The table lists the volume per atom, formation energy and density of 13 crystals that contain aluminium, calculated with r2SCAN in VASP 6.6.1.

| crystal | volume per atom (Å³) | formation energy (eV/atom) | density (g/cm³) |
|---|---|---|---|
| AlIn2SbAs2 (I-4m2) | 28.468 | -0.369 | 5.14 |
| TiAl2RuW (I4mm) | 14.764 | -0.377 | 8.70 |
| Hf2AlW2C3 (P-3m1) | 13.214 | -0.415 | 12.37 |
| Al3SbAs2 (P3m1) | 25.008 | -0.466 | 3.90 |
| AlIn2PN4 (Pm) | 13.871 | -0.476 | 5.14 |
| NbAl2Ir (I-4m2) | 15.351 | -0.536 | 9.17 |
| ScAlIn2N4 (R-3m) | 11.281 | -0.784 | 6.58 |
| Al2Ga2PN3 (Cm) | 12.985 | -0.792 | 4.26 |
| Ti3Ta3Al2C4 (P3m1) | 12.984 | -0.813 | 8.40 |
| Al2B3N5 (R3m) | 7.686 | -1.142 | 3.38 |
| YTaNbAlO8 (P2) | 11.482 | -3.296 | 6.24 |
| YSc2AlO6 (R32) | 11.985 | -3.514 | 4.18 |
| La2ScAlO6 (I4/m) | 12.028 | -3.759 | 6.15 |

The largest volume per atom is found for AlIn2SbAs2 and the smallest for Al2B3N5, with 28.468 Å³ and 7.686 Å³. A larger volume per atom mostly goes with a higher formation energy. NbAl2Ir has a larger volume per atom than Hf2AlW2C3 (15.351 Å³ against 13.214 Å³). Its formation energy, at -0.536 eV/atom, is nevertheless lower than the -0.415 eV/atom of Hf2AlW2C3. For ScAlIn2N4 and YTaNbAlO8, the volume per atom is close, at 11.281 Å³ and 11.482 Å³. The formation energy, at -0.784 eV/atom and -3.296 eV/atom, is not.